# Crystals that contain nickel: density and elastic constant C44

This table gives calculated values of the density and elastic constant C44 for 9 crystals that contain nickel. The calculations used r2SCAN as implemented in the unnamed plane-wave code.

```
crystal     structure  density (g/cm³)  C44 (GPa)
Al2CoNi       Heusler              6.1     144.96
TiNiWMo         F-43m             11.1      98.14
ZrNiP2         P4/nmm              6.1      82.35
Ni2CuSn3         R-3c              8.5      77.69
Ta6AlNi          Pm-3             14.5      69.58
Hf2Ni3S2         R-3m              9.7      68.74
CoNi2IrSi8       R-3m              6.1      66.66
MnNiF6            R-3              4.1      62.19
NiGe2        fluorite              7.4      38.56
```

There is no obvious connection here between the elastic constant C44 and the density. The highest elastic constant C44 in the table belongs to Al2CoNi (144.96 GPa), the lowest to NiGe2 (38.56 GPa).